# Numerical results for films with (110) faces that contain oxygen: ionisation energy, minimum direct gap and electron affinity

Calculations with PBE in Quantum ESPRESSO gave the ionisation energy, minimum direct gap and electron affinity of 6 films with (110) faces that contain oxygen, which the table reports. The crystal structures were relaxed beforehand with PBEsol.

```
crystal         crystal structure                    film  ionisation energy (eV)  minimum direct gap (eV)  electron affinity (eV)
SiGeO4(110)                I4_1md                   8.6 Å                   8.421                     3.08                     5.3
CdO(110)              zinc blende                   5.4 Å                   5.490                     0.78                     4.7
Si4SbN3O2(110)                  –  9 Å, Sb at the surface                   4.928                     1.73                     4.2
Si4PN3O2(110)                   –   9 Å, P at the surface                   5.797                     1.99                     3.8
Y2Si2O7(110)                 C2/m                  16.1 Å                   6.343                     4.34                     2.0
BaO(110)                rock salt                   9.8 Å                   2.619                     1.42                     1.3
```

- The minimum direct gap ranges from 0.78 eV for CdO(110) to 4.34 eV for Y2Si2O7(110).
- Crystals with a higher ionisation energy tend to have a larger minimum direct gap.
- Compared with Y2Si2O7(110), SiGeO4(110) has a higher ionisation energy (8.421 eV against 6.343 eV) but a minimum direct gap that is smaller (3.08 eV against 4.34 eV). This pair runs against the tendency.